**A table of mean nearest-neighbour distance, density of states near the Fermi level and Fermi velocity for crystals of two elements**

Using VASP with revTPSS, we obtained the mean nearest-neighbour distance, density of states near the Fermi level and Fermi velocity of 11 crystals of two elements, listed below. The mean atomic mass is not a calculated result but follows directly from the formula.

| crystal | mean atomic mass (u) | mean nearest-neighbour distance (Å) | DOS within 0.2 eV of the Fermi level (states/eV per atom) | mean Fermi velocity (×10⁵ m/s) |
|---|---|---|---|---|
| NbN (wurtzite) | 53 | 1.99 | 0.28 | 2.92 |
| NiCu3 (I4/mmm) | 62 | 2.49 | 0.45 | 5.54 |
| AlAs (NiAs type) | 51 | 2.62 | 0.19 | 6.47 |
| TiRh (P4/mmm) | 75 | 2.67 | 1.19 | 3.65 |
| Al3Rh (Cu3Au type) | 46 | 2.72 | 0.31 | 6.13 |
| ScAl2 (P6/mmm) | 33 | 2.72 | 0.38 | 5.49 |
| GaPt3 (Cu3Au type) | 164 | 2.75 | 0.63 | 3.57 |
| CaGe2 (I4/mmm) | 62 | 2.84 | 0.43 | 8.68 |
| AlSb (rock salt) | 74 | 2.85 | 0.55 | 8.95 |
| ZrAl3 (Cu3Au type) | 43 | 2.88 | 0.44 | 7.51 |
| CdBi2 (P6/mmm) | 177 | 3.22 | 0.60 | 8.90 |

Crystals with a higher Fermi velocity tend to have a larger mean nearest-neighbour distance as well. An exception appears for AlAs and GaPt3, where AlAs has the higher Fermi velocity (6.47 ×10⁵ m/s against 3.57 ×10⁵ m/s) but a smaller mean nearest-neighbour distance (2.62 Å against 2.75 Å). CdBi2 shows the largest mean nearest-neighbour distance in the table, at 3.22 Å, while NbN shows the smallest, at 1.99 Å.